Computed mean nearest-neighbour distance, surface energy and work function across films that contain titanium

The table lists mean nearest-neighbour distance, surface energy and work function for 11 films that contain titanium. All values were calculated with PBEsol in Quantum ESPRESSO.

```
crystal          crystal structure    film  mean nearest-neighbour distance (Å)  surface energy (J/m²)  work function (eV)
Zr2Ti2NbN5(010)               Immm   6.6 Å                               2.1127                   1.46               2.649
ZrTiNbN3(010)                 Imm2   6.6 Å                               2.1064                   1.52               2.729
Ti4VN5(001)                   Immm   7.4 Å                               2.0024                   3.10               3.135
Ti3CN2(001)                   Immm   4.5 Å                               2.0652                   3.12               3.205
ZrTiC2(010)                   Pmmn   4.5 Å                               2.1258                   1.84               3.387
TiCrN2(110)                 P4/mmm   8.3 Å                               2.0158                   1.39               3.416
TiCd(100)                   P4/nmm   8.6 Å                               2.7593                   1.37               3.910
TiAl(110)                   P4/mmm  10.0 Å                               2.7618                   1.81               4.112
TiNiGe2(100)                Pmn2_1   7.8 Å                               2.4496                   1.30               4.370
TiVSi4(010)                   Amm2   6.9 Å                               2.4400                   2.02               4.553
TiSiGe(010)                   C2/c  12.5 Å                               2.5490                   1.71               4.589
```

Of all the crystals here, TiSiGe(010) has the largest work function. Its value is 4.589 eV. The smallest work function is that of Zr2Ti2NbN5(010), 2.649 eV. In most cases, the work function is larger when the mean nearest-neighbour distance is larger. This is a tendency, not a law. Take Zr2Ti2NbN5(010) and TiCrN2(110). Zr2Ti2NbN5(010) has the larger mean nearest-neighbour distance, 2.1127 Å against 2.0158 Å. But its work function is smaller, 2.649 eV against 3.416 eV. This is not the only exception. TiCd(100) has a larger mean nearest-neighbour distance than TiVSi4(010), at 2.7593 Å against 2.4400 Å. But the work function of TiCd(100) is smaller than that of TiVSi4(010): 3.910 eV compared with 4.553 eV. Group the crystals by whether they contain nitrogen. There are 5 that do, with a mean work function of 3.027 eV. The others have a mean of 4.154 eV.